Collected here are 12 crystals that contain phosphorus together with their formation energy and density of states near the Fermi level, as calculated in the unnamed plane-wave code with LDA.

```
crystal,structure,formation energy (eV/atom),DOS within 0.2 eV of the Fermi level (states/eV per atom)
Cu2Ag2PCl,P4mm,0.028,0.147
TaP,P-62m,-0.387,0.353
Sc2GaP3,P-6m2,-0.902,0.245
P2SeO2,I4/mmm,-0.547,0.132
Ta2AsP,Imm2,-0.831,0.131
GaIn3P4,I-43m,0.142,0.375
Cu2Ag2PBr,P4mm,-0.007,0.240
Cu2Ag2PI,P4mm,0.014,0.128
In2AsP,P-4m2,0.063,0.396
MnRhP4,P2/m,-0.701,0.319
Ga5AsP2N2,R3m,-0.246,0.061
Mg4P2Se,P4/mmm,-0.537,0.426
```

Sorting the crystals by density of states near the Fermi level leaves their formation energy without any recognisable pattern. The density of states near the Fermi level ranges from 0.061 states/eV per atom for Ga5AsP2N2 up to 0.426 states/eV per atom for Mg4P2Se. Going down the group in the series Cu2Ag2PCl 0.147 states/eV per atom, Cu2Ag2PBr 0.240 states/eV per atom, Cu2Ag2PI 0.128 states/eV per atom, the density of states near the Fermi level does not change in one direction.